Calculated band gap, elastic constant C13 and formation energy for crystals that contain zinc

This table covers band gap, elastic constant C13 and formation energy for 12 crystals that contain zinc. The numbers come from calculations. They were run in the unnamed plane-wave code with PBEsol.

```
crystal            band gap (eV)  C13 (GPa)  formation energy (eV/atom)
ZnNiAg2 (P4/mmm)            0.00        119                        0.02
HfZn4SiO8 (I-4)             2.43        109                       −2.10
Mg5ZnO6 (P4/mmm)            2.77        101                       −2.54
MgZnGeSnO6 (R3)             2.35         80                       −1.90
Zn5Se2S3 (I-4m2)            1.62         60                       −0.76
ZnCuS2 (P3m1)               0.00         59                       −0.49
Mn3ZnGe2 (P6/mmm)           0.00         56                        0.03
Mg2ZnHgS4 (I-42m)           1.69         54                       −0.96
Zn3Te2Se (I-4m2)            1.03         44                       −0.47
Zn8Se3S5 (P3m1)             1.42         43                       −0.76
Zn5CdTe5Se (P3m1)           0.42         29                       −0.41
ZnAlSbTe (R3m)              1.10         28                       −0.25
```

Mn3ZnGe2 has the highest formation energy in the table, at 0.03 eV/atom. Mg5ZnO6 has the lowest, at −2.54 eV/atom. The formation energy and the band gap tend to move in opposite directions. A higher formation energy usually comes with a smaller band gap. Not every pair fits. ZnAlSbTe has the higher formation energy, −0.25 eV/atom compared with −0.49 eV/atom for ZnCuS2. Its band gap, 1.10 eV, is larger than the 0.00 eV of ZnCuS2. Split the table into two groups. The 3 crystals that contain oxygen have a mean formation energy of −2.18 eV/atom. The rest average −0.45 eV/atom.